Films that contain arsenic: mean nearest-neighbour distance, surface energy and minimum direct gap

Below are 13 films that contain arsenic with their mean nearest-neighbour distance, surface energy and minimum direct gap. Each value was computed in the unnamed plane-wave code at the PBE level.

```
crystal,crystal structure,film,mean nearest-neighbour distance (Å),surface energy (J/m²),minimum direct gap (eV)
GaInBAs3(11-20),P3m1,3.9 Å,2.2516,0.20,1.562
GaIn4As5(100),Imm2,8.6 Å,2.5885,0.45,0.839
CdAs(001),Pbca,12.3 Å,2.5668,0.34,0.464
GaIn2As2N(100),Imm2,7.8 Å,2.2037,0.26,0.724
CsRb4Ca2As3(100),I4/mmm,5.5 Å,3.2782,0.19,0.216
BAs(110),zinc blende,8.5 Å,2.0443,1.47,1.306
Al2Ga2SbAs3(11-20),R3m,4.1 Å,2.4518,0.44,1.700
GaInAsP(010),Cm,10.3 Å,2.4564,0.43,1.069
Al2Ga3SbAs4(010),Imm2,4.1 Å,2.4462,0.46,1.136
Al2Ga2Sb3As(11-20),R3m,8.7 Å,2.6003,0.46,0.975
Ca4LiGaAs4(010),Cm,8.5 Å,2.6426,0.81,0.469
Ga3SbAs2(11-20),P3m1,6.3 Å,2.5133,0.50,0.538
GaIn2Sb2As(010),Cm,9.0 Å,2.6190,0.38,0.798
```

The surface energy is highest for BAs(110) and lowest for CsRb4Ca2As3(100). The two values are 1.47 J/m² and 0.19 J/m². The surface energy gives no useful guide to the minimum direct gap for these crystals.